The following table gives calculated values for 6 crystals with the wurtzite structure: the volume per atom, effective hole mass, lattice parameter c and minimum direct gap, obtained with TPSS in VASP.

| crystal | volume per atom (Å³) | hole mass (mₑ) | c (Å) | minimum direct gap (eV) |
|---|---|---|---|---|
| MgO | 11.979 | 0.98 | 5.036 | 3.47 |
| GeC | 11.884 | 0.45 | 5.297 | 2.99 |
| ZnO | 12.184 | 0.42 | 5.257 | 0.77 |
| AlAs | 23.246 | 0.32 | 6.617 | 1.95 |
| AlSb | 29.897 | 0.23 | 7.204 | 1.13 |
| CdSe | 29.781 | 0.21 | 7.134 | 0.77 |

No crystal in the table has an effective hole mass above that of MgO, which is 0.98 mₑ, and none has one below that of CdSe, which is 0.21 mₑ. There is a general trend in the table. When the volume per atom is larger, the effective hole mass is in most cases smaller. An exception can be seen in MgO and GeC. With a volume per atom of 11.979 Å³ against 11.884 Å³, MgO has the larger volume per atom, and still its effective hole mass is larger: 0.98 mₑ against 0.45 mₑ for GeC. The volume per atom of MgO (11.979 Å³) is close to that of ZnO (12.184 Å³). Their effective hole mass, however, differs clearly, at 0.98 mₑ against 0.42 mₑ.